Listed below are 11 crystals with the Heusler structure together with their elastic constant C44, lattice parameter a, Fermi velocity and formation energy, as calculated in Quantum ESPRESSO at the PBEsol level.

| crystal | C44 (GPa) | a (Å) | mean Fermi velocity (×10⁵ m/s) | formation energy (eV/atom) |
|---|---|---|---|---|
| Li2TiAl | 76.7 | 6.14 | 3.42 | 0.084 |
| RuWMo2 | 118.5 | 6.21 | 3.77 | 0.197 |
| MnCo2Si | 160.2 | 5.56 | 5.27 | -0.452 |
| ZrZnAg2 | 57.1 | 6.50 | 5.77 | -0.125 |
| YInPd2 | 43.6 | 6.69 | 6.65 | -0.839 |
| LiAl2Ir | 112.2 | 5.99 | 7.72 | -0.711 |
| LiGa2Ir | 88.6 | 6.01 | 8.20 | -0.507 |
| LiIn2Ir | 76.8 | 6.44 | 9.05 | -0.336 |
| CuPd2Sn | 79.5 | 6.23 | 9.15 | -0.423 |
| YAu2Sn | 39.0 | 6.92 | 10.38 | -0.724 |
| MgCdAg2 | 58.3 | 6.58 | 13.79 | -0.187 |

The elastic constant C44 ranges from 39.0 GPa for YAu2Sn up to 160.2 GPa for MnCo2Si. As a general trend, a crystal with a larger lattice parameter a tends to have a lower elastic constant C44.

The trend does not hold for RuWMo2 and LiGa2Ir. Although the lattice parameter a of RuWMo2 is larger (6.21 Å against 6.01 Å), its elastic constant C44 of 118.5 GPa is higher than the 88.6 GPa of LiGa2Ir. Another counter-example is given by CuPd2Sn and Li2TiAl. Although CuPd2Sn has a larger lattice parameter a (6.23 Å, against 6.14 Å for Li2TiAl), its elastic constant C44 of 79.5 GPa is higher than the 76.7 GPa found for Li2TiAl. Consider LiAl2Ir 112.2 GPa, LiGa2Ir 88.6 GPa, LiIn2Ir 76.8 GPa. Here a single element moves down its group, and with each step the elastic constant C44 becomes smaller.